**Crystals that contain sulfur: formation energy and volume per atom**

The following table holds calculated formation energy and volume per atom for 13 crystals that contain sulfur. UPET 0.3.1 was used with PET-OMAD-S+D3(BJ) for all of them.

```
crystal     structure  formation energy (eV/atom)  volume per atom (Å³)
InAs3Se3S3        R3m                     -0.2617                 20.46
SiGeSe2S2          P1                     -0.4406                 22.37
Bi2S3            R-3m                     -0.5087                 24.08
Ga2Cu2SeS3         C2                     -0.5989                 18.43
Zn6TeSe3S2       P3m1                     -0.6122                 21.47
Mo2TeSe2S         R3m                     -0.6536                 18.95
CdS          wurtzite                     -0.6647                 24.04
Zn2In2S5          R3m                     -0.7021                 20.92
Zn2In2S5       P6_3mc                     -0.7035                 20.91
Mo2Se3S         P-6m2                     -0.7933                 18.04
WMoSe2S2           Cm                     -0.8516                 17.64
W3SeS5             Cm                     -0.9485                 16.88
NaTaSeS         P-6m2                     -1.1953                 17.73
```

The volume per atom and the formation energy tend to rise together. There may be exceptions. An exception is CdS. Its volume per atom of 24.04 Å³ is larger than the 20.46 Å³ of InAs3Se3S3. Its formation energy of -0.6647 eV/atom is lower than the -0.2617 eV/atom of InAs3Se3S3. The highest formation energy in the table belongs to InAs3Se3S3, at -0.2617 eV/atom. The lowest belongs to NaTaSeS, at -1.1953 eV/atom.